# Calculated bulk modulus, elastic constant C44, longitudinal speed of sound and elastic constant C13 of crystals of space group R-3m

For 7 crystals of space group R-3m, the table gives the bulk modulus, elastic constant C44, longitudinal speed of sound and elastic constant C13 as calculated with PET-OMAD-S in UPET 0.3.1.

```
crystal     bulk modulus (GPa)  C44 (GPa)  longitudinal speed of sound (km/s)  C13 (GPa)
LuTlSe2                     41       26.1                               2.817      30.05
Hf2AlC                     123       76.3                               4.794      59.21
MgCu3                      101       39.8                               4.577      64.27
Mg3ZnSi2O8                 183       92.5                               8.786     106.78
Ti2PN                      191      123.3                               8.139     143.77
ZrHf2TaN4                  258      195.4                               5.879     201.08
Zr3Nb2N5                   259      186.7                               7.396     214.47
```

A higher elastic constant C44 generally goes with a higher bulk modulus. Compare ZrHf2TaN4 with Zr3Nb2N5: the elastic constant C44 is 195.4 GPa and 186.7 GPa, so ZrHf2TaN4 has the higher elastic constant C44. The bulk modulus of ZrHf2TaN4 (258 GPa) is nevertheless lower than that of Zr3Nb2N5 (259 GPa).